Point defects in crystals that contain germanium and their distance to the site's neighbours and density of states near the Fermi level

Here we compare 12 point defects in crystals that contain germanium. For each, the table gives the distance to the site's neighbours and density of states near the Fermi level. These were calculated with HISS, using the unnamed code.

| crystal | crystal structure | defect | mean distance to neighbours (Å) | DOS within 0.4 eV of the Fermi level (states/eV per atom) |
|---|---|---|---|---|
| Mo3Ge | Pm-3n | 16.7% W | 2.8454 | 0.37 |
| Ni2Ge | P6_3/mmc | Fe-doped, cell of 36 atoms | 2.5358 | 0.34 |
| Si6GeC | R3m | Ga-doped, cell of 32 atoms | 2.2908 | 0.10 |
| BaMgAgGe2 | I-4m2 | Sn-doped, cell of 25 atoms | 2.8328 | 0.23 |
| Sc4Ge3 | I-43d | 8.33% Sn | 2.9428 | 0.37 |
| Hf2Ge | I4/mcm | In-doped, cell of 24 atoms | 2.8562 | 0.31 |
| Ti10Si3Ge3 | P-62m | Al-doped, cell of 32 atoms | 2.7443 | 0.39 |
| Ti6SiGe2 | P-62m | Sb-doped, cell of 54 atoms | 2.6666 | 0.43 |
| Hf4Co7Ge6 | Im-3m | 14.3% Ni | 2.5087 | 0.39 |
| Zr5Ge3 | P6_3/mcm | Ta-doped, cell of 32 atoms | 3.2100 | 0.40 |
| Ti4Co7Ge6 | Im-3m | Ga-doped, cell of 34 atoms | 2.3880 | 0.55 |
| Pt2Ge | P-62m | Au-doped, cell of 27 atoms | 2.8524 | 0.11 |

The density of states near the Fermi level does not follow the distance to the site's neighbours in any clear way. Neither rises nor falls with the other. The distance to the site's neighbours of In-doped Hf2Ge is 2.8562 Å, and that of Au-doped Pt2Ge is 2.8524 Å. These are close. The density of states near the Fermi level is not: 0.31 states/eV per atom for In-doped Hf2Ge, 0.11 states/eV per atom for Au-doped Pt2Ge.